Computed basal-plane Drude plasma energy and basal-plane product of resistivity and mean free path for crystals with the hcp structure

In the following table, 13 crystals with the hcp structure are compared by their basal-plane Drude plasma energy and basal-plane product of resistivity and mean free path, as calculated with LDA in FLEUR MaX-R8.1. The calculations start from structures previously relaxed with PBEsol.

| crystal | basal-plane Drude plasma energy (eV) | basal-plane product of resistivity and mean free path (×10⁻¹⁶ Ω m²) |
|---|---|---|
| Be | 5.992 | 17.607 |
| Hf | 4.157 | 15.048 |
| Zr | 4.010 | 14.286 |
| Sc | 3.251 | 13.347 |
| Lu | 3.782 | 13.225 |
| Ti | 3.895 | 12.415 |
| Cd | 7.785 | 12.376 |
| Zn | 8.595 | 10.236 |
| Mg | 7.651 | 9.694 |
| In | 9.519 | 8.072 |
| Re | 7.257 | 6.645 |
| Os | 8.143 | 6.311 |
| Ru | 8.573 | 5.112 |

The largest basal-plane product of resistivity and mean free path belongs to Be (17.607 ×10⁻¹⁶ Ω m²), the smallest to Ru (5.112 ×10⁻¹⁶ Ω m²). A higher basal-plane Drude plasma energy tends to go with a smaller basal-plane product of resistivity and mean free path, although the relation is not strict. Compared with Lu, Be has a higher basal-plane Drude plasma energy (5.992 eV versus 3.782 eV) but a larger basal-plane product of resistivity and mean free path (17.607 ×10⁻¹⁶ Ω m² versus 13.225 ×10⁻¹⁶ Ω m²), contrary to the general pattern. Zn likewise departs from the trend. Its basal-plane Drude plasma energy (8.595 eV) is higher than that of Re (7.257 eV), while its basal-plane product of resistivity and mean free path, at 10.236 ×10⁻¹⁶ Ω m², is larger than the 6.645 ×10⁻¹⁶ Ω m² of Re. The basal-plane product of resistivity and mean free path of Zn is 10.236 ×10⁻¹⁶ Ω m², that of Ru is 5.112 ×10⁻¹⁶ Ω m², even though their basal-plane Drude plasma energy is nearly identical (8.595 eV and 8.573 eV).